This table holds mean nearest-neighbour distance, density and band gap for 11 crystals of space group Imm2. The calculations used r2SCAN as implemented in VASP.

| crystal | mean nearest-neighbour distance (Å) | density (g/cm³) | band gap (eV) |
|---|---|---|---|
| Ta2NbN3 | 2.0805 | 12.02 | 0.0 |
| Hf2Ti3C2N3 | 2.1678 | 8.79 | 0.0 |
| HfSi2SnC2 | 2.1141 | 7.03 | 0.0 |
| Co3NiRuSi10 | 2.3052 | 5.24 | 0.0 |
| GaIn2N3 | 2.0243 | 6.69 | 0.4 |
| AlIn4Sb5 | 2.7715 | 5.35 | 0.4 |
| GaInCu2O4 | 1.9007 | 6.32 | 0.8 |
| Al2GaP2N | 2.1667 | 3.30 | 1.2 |
| SrCaSn2O6 | 2.1278 | 5.90 | 2.8 |
| GaB2N3 | 1.6228 | 4.95 | 3.4 |
| SrCaZr2O6 | 2.1559 | 4.98 | 4.3 |

- A higher density tends to go with a smaller band gap.
- GaIn2N3 and Co3NiRuSi10 break the trend. With 6.69 g/cm³, the density of GaIn2N3 is higher than the 5.24 g/cm³ of Co3NiRuSi10. The band gap of GaIn2N3 is larger, though: 0.4 eV against 0.0 eV.
- The highest density is found for Ta2NbN3 (12.02 g/cm³), the lowest density for Al2GaP2N (3.30 g/cm³).